For 6 crystals of space group Pmm2 that contain oxygen, we calculated the band gap and effective electron mass with vdW-DF-cx, using SIESTA. The results are collected in the table below. The crystal structures had been relaxed with PBEsol before these calculations. The mean atomic mass listed alongside is simply derived from each formula.

| crystal | mean atomic mass (u) | band gap (eV) | electron mass (mₑ) |
|---|---|---|---|
| HfSi2Ge2Sn3O16 | 41.3 | 1.551 | 0.26 |
| Hf3Si2Ge2SnO16 | 46.3 | 1.642 | 0.38 |
| BaHf2PbO6 | 79.8 | 3.490 | 0.92 |
| Ba2SrZr3O9 | 52.0 | 3.151 | 0.56 |
| KLaHf2O6 | 63.1 | 3.518 | 0.63 |
| Ba2SrHf3O9 | 69.4 | 3.570 | 0.46 |

At the top end of the effective electron mass values sits BaHf2PbO6 with 0.92 mₑ. At the bottom end is HfSi2Ge2Sn3O16 with 0.26 mₑ. The effective electron mass and the mean atomic mass largely go together in this set: a larger effective electron mass usually comes with a higher mean atomic mass. One exception is given by Ba2SrZr3O9 and Ba2SrHf3O9: the effective electron mass is larger for Ba2SrZr3O9 (0.56 mₑ) than for Ba2SrHf3O9 (0.46 mₑ), while the mean atomic mass is lower for Ba2SrZr3O9 (52.0 u) than for Ba2SrHf3O9 (69.4 u). The 3 crystals that contain barium have a mean effective electron mass of 0.65 mₑ, compared with 0.42 mₑ for the rest.